Crystals of space group Cc that contain nitrogen: lattice parameter c, mean nearest-neighbour distance and Young's modulus

The table below gives lattice parameter c, mean nearest-neighbour distance and Young's modulus for 7 crystals of space group Cc that contain nitrogen, all calculated with PBE using the unnamed code.

| crystal | c (Å) | mean nearest-neighbour distance (Å) | Young's modulus (GPa) |
|---|---|---|---|
| Ge2SiN4 | 5.84 | 1.794 | 287 |
| ZrTiN2O | 5.75 | 1.966 | 223 |
| Ge2SnN4 | 6.13 | 1.885 | 180 |
| ScAlInN3 | 5.34 | 1.987 | 165 |
| YGaInN3 | 5.48 | 2.059 | 127 |
| YScAlN3 | 5.06 | 1.999 | 140 |
| YAlGaN3 | 5.22 | 1.973 | 174 |

As a rule, the higher the Young's modulus, the smaller the mean nearest-neighbour distance, although the trend is not strict. One exception is ZrTiN2O: its Young's modulus is higher than that of Ge2SnN4 (223 GPa against 180 GPa), yet its mean nearest-neighbour distance is larger (1.966 Å against 1.885 Å). The largest mean nearest-neighbour distance in the table belongs to YGaInN3 (2.059 Å), the smallest to Ge2SiN4 (1.794 Å).

Whether these crystals can all be made is outside what the calculations show, and a few of them exist only on paper.